Volume per atom and elastic constant C11 for crystals that contain copper

Using the unnamed code with r2SCAN, we calculated the volume per atom and elastic constant C11 of 8 crystals that contain copper, and the results are collected in the table.

| crystal | structure | volume per atom (Å³) | C11 (GPa) |
|---|---|---|---|
| Cu4SO | P-43m | 15.8 | 102 |
| TiCu | P4/mmm | 14.0 | 113 |
| Cu2S | Pn-3m | 19.7 | 74 |
| InCuSe2 | P-4m2 | 24.6 | 102 |
| CoCu3 | Cu3Au type | 11.6 | 208 |
| SrCuN | P6_3/mmc | 15.1 | 171 |
| TaAl5CuW | P4/mmm | 14.9 | 242 |
| AlCuSe2 | I-42d | 21.6 | 98 |

Crystals with a larger volume per atom mostly have a lower elastic constant C11, though there are exceptions. For InCuSe2 (volume per atom 24.6 Å³, elastic constant C11 102 GPa) and Cu2S (volume per atom 19.7 Å³, elastic constant C11 74 GPa), the tendency fails: the larger volume per atom belongs to InCuSe2, yet its elastic constant C11 is higher.